Minimum direct gaps of crystals with the wurtzite structure

The following table gives the minimum direct gaps of 7 crystals with the wurtzite structure, as calculated with PBE0 in VASP. Before these calculations, the structures were relaxed with PBEsol. The mean atomic mass required no calculation of the crystal and was obtained from the formula alone.

```json
[
  {"crystal": "SiC", "minimum direct gap (eV)": 5.81, "mean atomic mass (u)": 20.0},
  {"crystal": "BP", "minimum direct gap (eV)": 4.34, "mean atomic mass (u)": 20.9},
  {"crystal": "GeC", "minimum direct gap (eV)": 4.64, "mean atomic mass (u)": 42.3},
  {"crystal": "GaN", "minimum direct gap (eV)": 3.95, "mean atomic mass (u)": 41.9},
  {"crystal": "MgSe", "minimum direct gap (eV)": 4.31, "mean atomic mass (u)": 51.6},
  {"crystal": "SnC", "minimum direct gap (eV)": 2.57, "mean atomic mass (u)": 65.4},
  {"crystal": "BN", "minimum direct gap (eV)": 10.73, "mean atomic mass (u)": 12.4}
]
```

The largest minimum direct gap in the table was found for BN (10.73 eV), the smallest for SnC (2.57 eV). On the whole, the mean atomic mass decreased as the minimum direct gap increased, so that crystals with a larger minimum direct gap mostly had a lower mean atomic mass.

This did not hold for GeC and BP. The minimum direct gap of GeC, 4.64 eV, exceeded that of BP, 4.34 eV, but the mean atomic mass of GeC was higher, at 42.3 u against 20.9 u. The minimum direct gap decreased steadily down the group in the series SiC 5.81 eV, GeC 4.64 eV, SnC 2.57 eV. The crystals BP and MgSe had nearly the same minimum direct gap (4.34 eV and 4.31 eV) but clearly different values of mean atomic mass (20.9 u and 51.6 u).